Calculations with PBE in SIESTA supplied the volume per atom, density and effective electron mass shown here for 7 crystals of space group Imma. The mean atomic mass needs no calculation beyond the formula itself.

| crystal | volume per atom (Å³) | density (g/cm³) | electron mass (mₑ) | mean atomic mass (u) |
|---|---|---|---|---|
| Mg4TeSeS2 | 21.3 | 3.59 | 0.269 | 45.99 |
| BaSrF4 | 18.5 | 4.50 | 0.508 | 50.16 |
| SrZrO3 | 14.2 | 5.31 | 0.628 | 45.37 |
| MgZnSnO4 | 12.0 | 5.38 | 0.201 | 38.91 |
| SrSnO3 | 14.0 | 6.02 | 0.354 | 50.87 |
| Zr2SnN4 | 14.0 | 6.06 | 0.305 | 51.03 |
| Hf2SnN4 | 13.7 | 9.20 | 0.276 | 75.96 |

At 9.20 g/cm³, the density of Hf2SnN4 is the highest listed. Mg4TeSeS2 sits at the other end with 3.59 g/cm³. Crystals with a higher density mostly have a smaller volume per atom, though there are exceptions. For Zr2SnN4 (density 6.06 g/cm³, volume per atom 14.0 Å³) and MgZnSnO4 (density 5.38 g/cm³, volume per atom 12.0 Å³), the tendency fails: the higher density belongs to Zr2SnN4, yet its volume per atom is larger. Mean atomic mass decides the case of Zr2SnN4 and MgZnSnO4: 51.03 u against 38.91 u. With density equal to mean atomic mass over volume per atom, this is enough to make Zr2SnN4 the denser crystal despite its larger volume per atom. Crystals that contain tin, 4 in all, reach a mean density of 6.66 g/cm³. The remaining ones come to 4.47 g/cm³.